Table of maximum zone-centre phonon frequency without LO shift, volume per atom and minimum optical phonon frequency for crystals of space group Cm

We calculated the maximum zone-centre phonon frequency without LO shift, volume per atom and minimum optical phonon frequency of 10 crystals of space group Cm with r2SCAN in the unnamed code. The table reports the results.

```
crystal      max. phonon at Γ, no LO shift (cm⁻¹)  volume per atom (Å³)  min. optical phonon at Γ (cm⁻¹)
Ge2Bi2Te4Se                                 172.0                 32.71                           -57.50
HgCdSe2                                     181.0                 29.20                            19.18
ScZnCuSe3                                   292.8                 23.77                            48.33
AlGa3Sb2As2                                 354.6                 25.81                            53.52
Ga6SbAsP4                                   377.4                 21.91                            69.94
AlGa3As2P2                                  432.4                 21.53                            70.77
Si7Ge                                       509.8                 20.44                           102.11
BaSrTi2O6                                   752.0                 12.47                           102.83
ZrTi2Pb3O9                                  807.9                 13.47                            34.57
Sc2NbSbO8                                   868.5                 13.69                            75.41
```

Among these crystals, Ge2Bi2Te4Se reaches the largest volume per atom. The crystal with the smallest volume per atom is BaSrTi2O6. As a rule, a larger volume per atom goes with a lower maximum zone-centre phonon frequency without LO shift, though the rule need not hold for every pair. The tendency does not hold for Sc2NbSbO8 and BaSrTi2O6. Although the volume per atom is larger for Sc2NbSbO8, at 13.69 Å³ compared with 12.47 Å³, its maximum zone-centre phonon frequency without LO shift of 868.5 cm⁻¹ is higher than the 752.0 cm⁻¹ of BaSrTi2O6. For the 3 crystals that contain oxygen, the mean volume per atom is 13.21 Å³. It is 25.05 Å³ for all other crystals.

A negative frequency in this table stands for an imaginary mode. The presence of an imaginary mode means that this form of the structure is not stable.